### Distance to the site's neighbours and substitution energy of nitrogen-doped crystals that contain germanium

Calculated with PET-MAD-S 1.6 in UPET: distance to the site's neighbours and substitution energy for 13 nitrogen-doped crystals that contain germanium.

```
crystal      crystal structure                     defect  mean distance to neighbours (Å)  substitution energy (eV)
Ga13Ge2                   R-3m  N-doped, cell of 30 atoms                           1.7417                      1.21
Ge3Sn2C                   P3m1  N-doped, cell of 24 atoms                           1.9381                     -0.68
Si3GeC2                  I-4m2  N-doped, cell of 30 atoms                           1.9400                      0.21
Si4GeC3                  P-43m  N-doped, cell of 32 atoms                           1.9781                     -0.43
SiGe               zinc blende  N-doped, cell of 32 atoms                           1.9837                      1.39
Si4GeC                      Cm  N-doped, cell of 36 atoms                           2.0174                     -0.36
Si2GeC                    P3m1  N-doped, cell of 32 atoms                           2.0694                      0.27
SiGe2                     P3m1  N-doped, cell of 24 atoms                           2.0989                      1.75
Si3Ge5                   P-43m  N-doped, cell of 32 atoms                           2.1107                      2.01
Si3Ge3SnC                 Pmm2  N-doped, cell of 32 atoms                           2.1511                     -1.52
Si2GeSnC2                 P3m1  N-doped, cell of 24 atoms                           2.1557                     -0.16
Si4Ge3Sn4C5                 Pm  N-doped, cell of 32 atoms                           2.1684                     -0.48
Ge7Pb                     Pmm2  N-doped, cell of 32 atoms                           2.2349                      1.51
```

Between distance to the site's neighbours and substitution energy the table shows no evident link. All defects are neutral, with energies referred to atoms exchanged with the pure elements.